This table holds calculated surface energy and mean nearest-neighbour distance for 10 films with (11-20) faces that contain arsenic. The calculations were done in VASP 6.6.1 at the LDA level.

```
crystal	crystal structure	film	surface energy (J/m²)	mean nearest-neighbour distance (Å)
Al5AsP4(11-20)	R3m	5.8 Å	1.093	2.34
Al2In3AsP4(11-20)	R3m	6.1 Å	0.850	2.41
InBAs2(11-20)	R3m	7.5 Å	0.294	2.18
Hg2AsI(11-20)	R3m	4.5 Å	0.159	2.58
AlGa4As3P2(11-20)	R3m	3.9 Å	0.721	2.33
CdHgAsI(11-20)	R3m	8.9 Å	0.216	2.60
SrAgAs(11-20)	P6_3/mmc	8.9 Å	1.023	2.70
Al2AsP(11-20)	P3m1	7.8 Å	0.880	2.34
GaInBiAs(11-20)	P3m1	4.3 Å	0.435	2.50
SbAs(11-20)	R3m	10.1 Å	0.585	2.63
```

Of the crystals in the table, Al5AsP4(11-20) has the highest surface energy (1.093 J/m²) and Hg2AsI(11-20) the lowest (0.159 J/m²). In this table, the mean nearest-neighbour distance and the surface energy show no clear relation.